The table reports minimum direct gaps for 7 crystals of two elements. These values were not measured but calculated, with PBEsol in VASP 6.6.1. The calculations were carried out on structures that had already been relaxed with PBE+D3(BJ). The column of mean atomic masses is given by the formula of each crystal rather than by the calculations.

| crystal | mean atomic mass (u) | minimum direct gap (eV) |
|---|---|---|
| ZnCl2 (Ibam) | 45.43 | 4.01 |
| HfCl4 (P2/c) | 64.06 | 3.85 |
| GaSe (P-6m2) | 74.35 | 0.66 |
| WS2 (P6_3/mmc) | 82.65 | 1.82 |
| WSe3 (P4/ncc) | 105.19 | 0.35 |
| CdI2 (P-3m1) | 122.07 | 2.22 |
| Bi2Te3 (R-3m) | 160.15 | 0.19 |

Across the table, a higher mean atomic mass mostly coincides with a smaller minimum direct gap. The tendency does not hold for CdI2 and GaSe. With a mean atomic mass of 122.07 u, CdI2 exceeds GaSe (74.35 u), but its minimum direct gap, 2.22 eV, is larger than that of GaSe, 0.66 eV. The largest minimum direct gap in the table is found for ZnCl2 (4.01 eV), and the smallest minimum direct gap for Bi2Te3 (0.19 eV).